## Crystals of space group R3m: density and effective electron mass

The table below lists the density and effective electron mass of 14 crystals of space group R3m, calculated at the r2SCAN+rVV10 level with the unnamed plane-wave code.

| crystal | density (g/cm³) | electron mass (mₑ) |
|---|---|---|
| Sb2Te2S | 6.0 | 0.13 |
| La4Te3S3 | 5.1 | 0.85 |
| ScAlSb2O6 | 5.3 | 0.50 |
| Al3GaInAs5 | 4.5 | 0.10 |
| MoTeS | 6.6 | 0.56 |
| Sc3AlGaN5 | 4.9 | 0.41 |
| AlInP2 | 3.7 | 0.36 |
| Si6PbC7 | 4.8 | 0.38 |
| Al3GaInSb5 | 4.8 | 0.07 |
| Lu3GaInN5 | 10.5 | 0.42 |
| ScZnInO4 | 5.5 | 0.28 |
| ZnInAsTe | 5.6 | 0.05 |
| Al3GaInP5 | 3.3 | 0.35 |
| SiPbP2 | 4.7 | 0.33 |

For effective electron mass, the extremes are La4Te3S3 at 0.85 mₑ and ZnInAsTe at 0.05 mₑ, the former being the largest and the latter the smallest in the table. In this table there is no clear relationship between density and effective electron mass.

Averaged over the 7 crystals that contain indium, the effective electron mass is 0.23 mₑ. For the others the mean is 0.45 mₑ. The series Al3GaInP5 0.35 mₑ, Al3GaInAs5 0.10 mₑ, Al3GaInSb5 0.07 mₑ moves one element down its group, and the effective electron mass falls throughout.